Crystals of space group Pm that contain nitrogen: density of states near the Fermi level and lattice parameter b

Calculations with LDA in CP2K 2026.2 provide the density of states near the Fermi level and lattice parameter b of the 6 crystals of space group Pm that contain nitrogen gathered in the table below.

\begin{tabular}{lrr}
\hline
crystal & DOS within 0.2 eV of the Fermi level (states/eV per atom) & b (Å) \\
\hline
GaIn3AsN3 & 0.116 & 3.52 \\
GaInSb2N4 & 0.114 & 3.38 \\
In3BSb2N2 & 0.169 & 2.90 \\
Al3BSb2N2 & 0.251 & 2.84 \\
Ga3BSb2N2 & 0.237 & 2.83 \\
GaB2AsN4 & 0.031 & 2.74 \\
\hline
\end{tabular}

The lattice parameters b range from 2.74 Å for GaB2AsN4 up to 3.52 Å for GaIn3AsN3. In this table the lattice parameter b does not follow the density of states near the Fermi level in any evident manner. Among the 3 crystals that contain indium, the lattice parameter b is 3.27 Å on average, while the remaining crystals give a mean of 2.80 Å. Where a single element is replaced by the next one down its group, the lattice parameter b goes up at some steps and down at others, as the series Al3BSb2N2 2.84 Å, Ga3BSb2N2 2.83 Å, In3BSb2N2 2.90 Å shows.